## Computed maximum gap near the Fermi level and maximum shift of a host atom of aluminium vacancies in crystals that contain nitrogen

The table lists maximum gap near the Fermi level and maximum shift of a host atom for 10 aluminium vacancies in crystals that contain nitrogen, all calculated with PBE in Quantum ESPRESSO 7.5.

| crystal | crystal structure | defect | max. gap near the Fermi level (eV) | max. shift of a host atom (Å) |
|---|---|---|---|---|
| InAlN2 | P3m1 | Al vacancy, cell of 35 atoms | 0.568 | 0.42 |
| Al2InN3 | Cm | Al vacancy (site 2 of 4), cell of 35 atoms | 1.105 | 0.28 |
| Al6P5N | P31m | Al vacancy (site 1 of 3), cell of 35 atoms | 1.122 | 1.63 |
| Ga3AlN4 | P-43m | Al vacancy, cell of 31 atoms | 1.397 | 0.25 |
| GaAlN2 | P3m1 | Al vacancy, cell of 35 atoms | 1.904 | 0.26 |
| AlN | zinc blende | Al vacancy, cell of 53 atoms | 2.070 | 0.22 |
| Al3InN4 | Pm-3m | Al vacancy, cell of 31 atoms | 2.392 | 0.21 |
| AlBN2 | R3m | Al vacancy (site 2 of 2), cell of 31 atoms | 2.590 | 0.16 |
| ScAl5N6 | R3 | Al vacancy (site 2 of 3), cell of 23 atoms | 2.890 | 0.34 |
| AlB2N3 | Cmc2_1 | Al vacancy, cell of 47 atoms | 3.866 | 0.17 |

- Where the maximum shift of a host atom was larger, the maximum gap near the Fermi level was mostly smaller.
- The Al vacancy in ScAl5N6 and the Al vacancy in Ga3AlN4 did not fit the tendency. The Al vacancy in ScAl5N6 had the larger maximum shift of a host atom, 0.34 Å against 0.25 Å, and still the larger maximum gap near the Fermi level, 2.890 eV against 1.397 eV.
- The largest maximum shift of a host atom was found for the Al vacancy in Al6P5N, at 1.63 Å. The smallest maximum shift of a host atom was that of the Al vacancy in AlBN2, at 0.16 Å.